Calculated work function, density of states near the Fermi level and mean nearest-neighbour distance for films that contain cobalt

The table below holds work function, density of states near the Fermi level and mean nearest-neighbour distance for 10 films that contain cobalt. All values were calculated with PBEsol using VASP.

| crystal | crystal structure | film | work function (eV) | DOS within 0.2 eV of the Fermi level (states/eV per atom) | mean nearest-neighbour distance (Å) |
|---|---|---|---|---|---|
| Al6Co(100) | I4/mmm | 7.0 Å | 4.00 | 0.609 | 2.5960 |
| Fe2Co4Rh3(001) | – | 12 Å, Fe at the surface | 4.05 | 1.592 | 2.4861 |
| CoCuSi2(010) | Pmc2_1 | 5.6 Å | 4.15 | 0.636 | 2.3043 |
| Al4Co3(010) | Cm | 6.8 Å | 4.15 | 1.080 | 2.3539 |
| Al5CoNi2Rh2(100) | C2/m | 17.6 Å | 4.40 | 0.460 | 2.4427 |
| Co2Ni2Cu(001) | Immm | 12.4 Å | 4.57 | 1.135 | 2.3950 |
| Al3CoCu(11-20) | P3m1 | 6.1 Å | 4.72 | 0.562 | 2.4042 |
| Fe2Co5Ni2Si(110) | P4/mmm | 5.2 Å | 4.86 | 1.247 | 2.3609 |
| CoSi2(111) | – | 12 Å, Si at the surface | 5.05 | 0.518 | 2.2817 |
| CoB(010) | – | 11 Å, B at the surface | 5.17 | 0.527 | 1.9486 |

CoB(010) has the largest work function in the table, 5.17 eV. Al6Co(100) has the smallest, 4.00 eV. In most rows a larger mean nearest-neighbour distance goes with a smaller work function. Exception: Al3CoCu(11-20) has the larger mean nearest-neighbour distance (2.4042 Å vs 2.3043 Å for CoCuSi2(010)), but its work function is larger (4.72 eV vs 4.15 eV). CoCuSi2(010) and CoSi2(111) match closely in mean nearest-neighbour distance (2.3043 Å vs 2.2817 Å) while differing in work function (4.15 eV vs 5.05 eV).